# Calculated lattice parameter a, formation energy and density of crystals of space group Pnma that contain boron

Using VASP, I obtained the lattice parameter a, formation energy and density of 18 crystals of space group Pnma that contain boron at the PBEsol level. These calculated values are listed in the table. Unlike the other columns, the mean atomic mass is not a result of the calculations but is fixed by the formula. The calculations do not indicate which of these crystals can be synthesized, and some of them are purely hypothetical.

| crystal | mean atomic mass (u) | a (Å) | formation energy (eV/atom) | density (g/cm³) |
|---|---|---|---|---|
| Pt3B | 149.01 | 5.47 | −0.183 | 19.062 |
| CoReB | 85.32 | 5.55 | −0.336 | 14.553 |
| Pd3B | 82.52 | 5.46 | −0.294 | 11.041 |
| Co2PdB | 58.77 | 5.46 | −0.165 | 9.660 |
| GaPbBO4 | 50.25 | 6.96 | −1.984 | 6.830 |
| Co2NiB | 46.84 | 5.15 | −0.232 | 8.603 |
| Ni3B | 46.72 | 5.14 | −0.303 | 8.528 |
| FeCo2B | 46.13 | 5.20 | −0.251 | 8.365 |
| MnCo2B | 45.90 | 5.24 | −0.270 | 8.166 |
| Co2B | 42.89 | 5.15 | −0.261 | 8.406 |
| MnCoB | 41.56 | 5.33 | −0.365 | 8.019 |
| BaGaBO4 | 40.27 | 6.45 | −2.522 | 5.416 |
| LaBO3 | 39.54 | 5.79 | −3.183 | 5.425 |
| GaSnBO4 | 37.61 | 7.29 | −2.011 | 5.165 |
| CoB | 34.87 | 5.08 | −0.486 | 7.702 |
| NiB | 34.75 | 5.42 | −0.299 | 7.332 |
| SrGaBO4 | 33.16 | 6.12 | −2.550 | 4.756 |
| TiB | 29.34 | 6.06 | −0.887 | 4.684 |

As a rule, though not without exception, a crystal with a higher formation energy also has a higher density here. This does not hold for FeCo2B and CoReB. Although FeCo2B has the higher formation energy (−0.251 eV/atom against −0.336 eV/atom), its density (8.365 g/cm³) is lower than that of CoReB (14.553 g/cm³).

The mean formation energy is −2.450 eV/atom among the 5 crystals that contain oxygen and −0.333 eV/atom among those that do not. In this set, the formation energy is highest for Co2PdB and lowest for LaBO3, at −0.165 eV/atom and −3.183 eV/atom respectively.